Calculated values of surface energy and band gap for films that contain strontium

This table collects calculated values of surface energy and band gap for 16 films that contain strontium. The calculations used PBEsol as implemented in the unnamed code.

| crystal | crystal structure | film | surface energy (J/m²) | band gap (eV) |
|---|---|---|---|---|
| SrCaTe2(110) | P4/mmm | 12.9 Å | 0.3 | 1.647 |
| Sr2LiGe3(010) | Pnnm | 5.9 Å | 0.4 | 0.000 |
| RbSrCO3F(11-20) | P-6m2 | 5.3 Å | 0.4 | 3.638 |
| SrZn2Ag(110) | P4/mmm | 4.9 Å | 0.5 | 0.000 |
| SrMg2As2(10-11) | P-3m1 | 13.5 Å | 0.6 | 1.372 |
| BaSrCa8(110) | P4/m | 6.2 Å | 0.6 | 0.000 |
| SrSO3(010) | P2_1/m | 10.5 Å | 0.6 | 3.853 |
| SrNiO3(10-10) | P6_3mc | 9.3 Å | 0.6 | 1.089 |
| SrAg2(110) | Imma | 10.1 Å | 0.9 | 0.000 |
| SrSi2(001) | P4_332 | 4.9 Å | 0.9 | 0.000 |
| SrAlGe(11-20) | P-6m2 | 6.4 Å | 0.9 | 0.000 |
| SrYCoO4(100) | I4mm | 3.7 Å | 1.0 | 0.214 |
| SrBi2O6(11-20) | P-31m | 8.4 Å | 1.0 | 0.826 |
| Sr2TiO4(100) | I4/mmm | 9.7 Å | 1.1 | 1.854 |
| SrPdP(11-20) | P6_3/mmc | 4.1 Å | 1.1 | 0.000 |
| SrTaNO2(010) | Pmc2_1 | 23.0 Å | 1.8 | 1.404 |

Of the crystals in the table, 7 contain oxygen. Their band gap averages 1.840 eV, against 0.335 eV for the others. Sorting the crystals by surface energy leaves their band gaps without a recognizable pattern.